Densities of states near the Fermi level calculated for crystals that contain hafnium

Using CP2K, we computed the densities of states near the Fermi level of 11 crystals that contain hafnium at the PBE level. The results are listed in the table. All calculations were performed on structures that had previously been relaxed with PBEsol. The mean atomic mass is determined by the composition and is therefore not an outcome of the calculations.

```
crystal,DOS within 0.2 eV of the Fermi level (states/eV per atom),mean atomic mass (u)
HfSi3CN3 (P4mm),0.23,39.6
ZrHfSiGe (Pm),0.27,92.6
Hf5CN4 (R-3m),0.29,96.0
ZrHf2WN4 (Cmmm),0.33,86.0
Hf2Ti3N5 (Immm),0.36,57.1
Hf2TiNbN4 (R3m),0.37,69.2
HfNiGe2 (Pmn2_1),0.38,95.6
Hf2TiNbN4 (Cmmm),0.40,69.2
HfTiN2 (P4/mmm),0.40,63.6
HfW4CN4 (R3m),0.52,98.2
HfTiSe4 (R-3m),0.53,90.4
```

The density of states near the Fermi level and the mean atomic mass vary largely independently of one another in the present data. Of all entries, the density of states near the Fermi level is highest for HfTiSe4, at 0.53 states/eV per atom, and lowest for HfSi3CN3, at 0.23 states/eV per atom.